Calculations with LDA, carried out in SIESTA, yielded the density of states near the Fermi level, energy above the bulk and work function of the 7 single layers that contain tellurium shown in the table.

| crystal | DOS within 0.2 eV of the Fermi level (states/eV per atom) | energy above the bulk (J/m²) | work function (eV) |
|---|---|---|---|
| MoTe2 | 0.23 | 0.329 | 4.684 |
| HfTeSe | 0.23 | 0.318 | 4.996 |
| ZrTeSe | 0.25 | 0.297 | 5.173 |
| NiTe | 0.80 | 0.695 | 4.776 |
| PtTe | 0.60 | 0.750 | 4.818 |
| HfTiTe2Se2 | 0.29 | 0.358 | 5.124 |
| HfTe2 | 0.29 | 0.358 | 5.003 |

The mean density of states near the Fermi level is 0.26 states/eV per atom among the 3 crystals that contain selenium and 0.48 states/eV per atom among the others. Crystals with a higher energy above the bulk tend to have a higher density of states near the Fermi level as well. The tendency is not followed by MoTe2 and ZrTeSe. Although the energy above the bulk of MoTe2 is higher (0.329 J/m² against 0.297 J/m²), its density of states near the Fermi level is lower than that of ZrTeSe (0.23 states/eV per atom against 0.25 states/eV per atom).